# Crystals of three elements: minimum direct gap and effective electron mass

The table lists the minimum direct gap and effective electron mass of 9 crystals of three elements. All values were calculated with LAK in VASP. The geometries come from an earlier relaxation with LDA.

```
crystal   structure  minimum direct gap (eV)  electron mass (mₑ)
Ga4InAs5        R3m                     1.06                0.08
Ga7InSb8       P3m1                     0.31                0.13
Zn2TeSe        P3m1                     1.43                0.17
AlIn3O6          R3                     3.02                0.26
Lu2CdS4      spinel                     1.85                0.28
K4BrCl3        Pmmm                     5.80                0.38
Si4SnC5         R3m                     3.41                0.41
Si5GeN8          Pm                     5.30                0.45
IrSbS        Pmn2_1                     1.46                0.53
```

Of all crystals here, K4BrCl3 has the largest minimum direct gap, with 5.80 eV. At the other end is Ga7InSb8, with 0.31 eV. The effective electron mass and the minimum direct gap tend to rise together. A larger effective electron mass usually goes with a larger minimum direct gap. An exception is IrSbS. Its effective electron mass of 0.53 mₑ is larger than the 0.38 mₑ of K4BrCl3. Its minimum direct gap of 1.46 eV is smaller than the 5.80 eV of K4BrCl3. Among these crystals, 3 contain indium. Their mean minimum direct gap is 1.46 eV. For the rest it is 3.21 eV.